Density and volume per atom of crystals of two elements

This table gives density and volume per atom for 8 crystals of two elements. Calculations done in UPET at the PET-OMAD-S level. Mean atomic mass was taken from the chemical formula. No calculation involved.

| crystal | structure | density (g/cm³) | volume per atom (Å³) | mean atomic mass (u) |
|---|---|---|---|---|
| Si3C | P-4m2 | 2.738 | 14.594 | 24 |
| Li3Mg | Fm-3m | 0.941 | 19.911 | 11 |
| Si5Sn | P-3m1 | 3.241 | 22.125 | 43 |
| Nb3Au5 | Im-3m | 15.102 | 17.367 | 158 |
| Al3Ir | Cu3Au type | 7.935 | 14.291 | 68 |
| PtS | P4_2/m | 11.199 | 16.840 | 114 |
| WMo | Cmmm | 14.961 | 15.527 | 140 |
| IrO2 | rutile | 11.792 | 10.524 | 75 |

Density and volume per atom do not follow each other here in any clear way. Mean atomic mass in u, divided by volume per atom in Å³, times 1.6605: that is the density in g/cm³. The volume per atom of Si5Sn is the largest here, 22.125 Å³. That of IrO2 is the smallest, 10.524 Å³.